**Density, formation energy and volume per atom of crystals of space group Cm that contain germanium**

I calculated the density, formation energy and volume per atom of 13 crystals of space group Cm that contain germanium with PBE, using GPAW, and collect the results in the table below. The mean atomic mass is given for reference and comes from the chemical formula, not from any calculation.

| crystal | density (g/cm³) | mean atomic mass (u) | formation energy (eV/atom) | volume per atom (Å³) |
|---|---|---|---|---|
| Si5Ge4C5 | 4.2 | 35 | 0.4653 | 13.88 |
| SiGe2C2 | 4.7 | 39 | 0.7582 | 14.07 |
| W4Si5Ge3 | 10.5 | 91 | -0.1610 | 14.35 |
| Pt8Si7Ge | 12.2 | 114 | -0.6186 | 15.61 |
| Ti3Ge3SnC | 6.0 | 62 | -0.1060 | 16.94 |
| Si3Ge5C2 | 4.5 | 47 | 0.3446 | 17.53 |
| Si3Ge7C2 | 4.6 | 51 | 0.3946 | 18.69 |
| GePb6C5 | 9.0 | 115 | 1.2790 | 21.09 |
| Si2Ge3Sn2C | 4.9 | 65 | 0.4018 | 22.10 |
| Ge9Sn | 5.1 | 77 | 0.0175 | 25.09 |
| Ge9Pb | 5.6 | 86 | 0.0698 | 25.61 |
| Si3Ge8Sn2Pb | 5.1 | 79 | 0.1047 | 25.80 |
| Si3Ge4Sn3 | 4.6 | 73 | 0.0898 | 26.20 |

The density ranges from 4.2 g/cm³ for Si5Ge4C5 to 12.2 g/cm³ for Pt8Si7Ge. As a rule, though not without exception, a crystal with a higher density also has a higher mean atomic mass here. The trend breaks down for Ti3Ge3SnC relative to Ge9Sn. Its density is higher, at 6.0 g/cm³ against 5.1 g/cm³, but its mean atomic mass is lower, at 62 u against 77 u. The volume per atom of Ge9Sn is 25.09 Å³, against 16.94 Å³ for Ti3Ge3SnC. This difference is why Ge9Sn is the less dense crystal, even though its atoms are the heavier ones.